## Crystals of space group R3 that contain molybdenum: elastic constant C11, Young's modulus and mean nearest-neighbour distance

Calculations with PET-OMAD-S in UPET gave the elastic constant C11, Young's modulus and mean nearest-neighbour distance of 8 crystals of space group R3 that contain molybdenum. The table below shows the results. The mean atomic mass depends only on the formula. The calculations do not affect it.

```json
[
  {"crystal": "Li2TiMoO6", "mean atomic mass (u)": 25, "C11 (GPa)": 198.9, "Young's modulus (GPa)": 142, "mean nearest-neighbour distance (Å)": 1.8571},
  {"crystal": "Na2ZrMoO6", "mean atomic mass (u)": 33, "C11 (GPa)": 202.8, "Young's modulus (GPa)": 143, "mean nearest-neighbour distance (Å)": 2.0189},
  {"crystal": "Na2HfMoO6", "mean atomic mass (u)": 42, "C11 (GPa)": 225.1, "Young's modulus (GPa)": 160, "mean nearest-neighbour distance (Å)": 2.0188},
  {"crystal": "Li2ZrMoO6", "mean atomic mass (u)": 30, "C11 (GPa)": 178.3, "Young's modulus (GPa)": 160, "mean nearest-neighbour distance (Å)": 1.9335},
  {"crystal": "Li2HfMoO6", "mean atomic mass (u)": 38, "C11 (GPa)": 191.8, "Young's modulus (GPa)": 169, "mean nearest-neighbour distance (Å)": 1.9357},
  {"crystal": "Li2MoSnO6", "mean atomic mass (u)": 32, "C11 (GPa)": 216.9, "Young's modulus (GPa)": 202, "mean nearest-neighbour distance (Å)": 1.9316},
  {"crystal": "Ta3ZnMo3Ge", "mean atomic mass (u)": 121, "C11 (GPa)": 323.8, "Young's modulus (GPa)": 243, "mean nearest-neighbour distance (Å)": 2.5705},
  {"crystal": "Nb3AlPtMo3", "mean atomic mass (u)": 99, "C11 (GPa)": 321.6, "Young's modulus (GPa)": 244, "mean nearest-neighbour distance (Å)": 2.5539}
]
```

The elastic constant C11 of Ta3ZnMo3Ge is 323.8 GPa. This is the highest value in the table. The elastic constant C11 of Li2ZrMoO6 is the lowest, at 178.3 GPa. Most crystals with a higher mean atomic mass also show a higher elastic constant C11. Li2HfMoO6 and Li2MoSnO6 are an exception. Li2HfMoO6 has the higher mean atomic mass (38 u against 32 u). Yet its elastic constant C11 is lower, at 191.8 GPa against 216.9 GPa. Only one element changes in the series Li2TiMoO6 198.9 GPa, Li2ZrMoO6 178.3 GPa, Li2HfMoO6 191.8 GPa. The elastic constant C11 shows no steady trend down the group. The mean elastic constant C11 is 196.5 GPa for the 4 crystals that contain lithium. It is 268.3 GPa for the rest.